# Elastic constant C11, elastic constant C13 and bulk modulus computed for crystals of three elements

We used MACE with MACE-MPA-0+D3(BJ) to calculate the elastic constant C11, elastic constant C13 and bulk modulus of 6 crystals of three elements, and the table summarizes what came out.

\begin{tabular}{lrrrr}
\hline
crystal & structure & C11 (GPa) & C13 (GPa) & bulk modulus (GPa) \\
\hline
Sn5SeS9 & P3m1 & 134 & 11.43 & 40.6 \\
NaTlSe2 & R-3m & 63 & 25.62 & 39.2 \\
Zr2Hf3S10 & P-3m1 & 156 & 14.10 & 46.1 \\
Sc2Te2Se & R3m & 77 & 6.00 & 27.4 \\
PbGeO3 & R32 & 189 & 98.44 & 134.5 \\
MoSeS & P6\_3mc & 241 & 18.22 & 71.3 \\
\hline
\end{tabular}

Across the table, the bulk modulus ranges from 27.4 GPa for Sc2Te2Se to 134.5 GPa for PbGeO3. There is a general tendency for the elastic constant C11 to be higher where the bulk modulus is higher. NaTlSe2 and Sc2Te2Se run against this tendency. Although the bulk modulus of NaTlSe2 is higher, 39.2 GPa as against 27.4 GPa, its elastic constant C11 (63 GPa) is lower than that of Sc2Te2Se (77 GPa).